**Computed distance to the site's neighbours and change in volume per atom for potassium-doped crystals**

The table below lists distance to the site's neighbours and change in volume per atom for 13 potassium-doped crystals, calculated with PET-OMAD-S in UPET.

| crystal | crystal structure | defect | mean distance to neighbours (Å) | change in volume (%) |
|---|---|---|---|---|
| CsRb3 | Fm-3m | K-doped, cell of 32 atoms | 4.7084 | -2.263 |
| BaSrSi4 | P2/m | K-doped, cell of 24 atoms | 3.2261 | 0.083 |
| NaLuS2 | R-3m | K-doped, cell of 28 atoms | 2.9655 | 2.089 |
| Ba6NO3F2 | C2/m | K-doped, cell of 36 atoms | 2.9122 | 0.205 |
| Rb2SnF6 | P-3m1 | K-doped, cell of 27 atoms | 3.0107 | -1.272 |
| CsSi | I4_1/acd | K-doped, cell of 32 atoms | 3.7480 | -0.913 |
| SrIn2 | P6_3/mmc | K-doped, cell of 24 atoms | 3.5890 | 0.610 |
| BaPtSi3 | I4mm | K-doped, cell of 25 atoms | 3.3221 | -0.806 |
| CsH | rock salt | K-doped, cell of 54 atoms | 2.9572 | -1.269 |
| BaFe2AsP | I4mm | K-doped, cell of 25 atoms | 3.6058 | -0.120 |
| SrPb3Se2S2 | R-3m | K-doped, cell of 32 atoms | 3.1492 | 0.014 |
| BaMoO3 | cubic perovskite | K-doped, cell of 40 atoms | 2.8342 | -0.878 |
| Sr4Te3S | Pm-3m | K-doped, cell of 32 atoms | 3.2965 | 0.499 |

Sorted by change in volume per atom, the distance to the site's neighbours values are scattered without a clear pattern.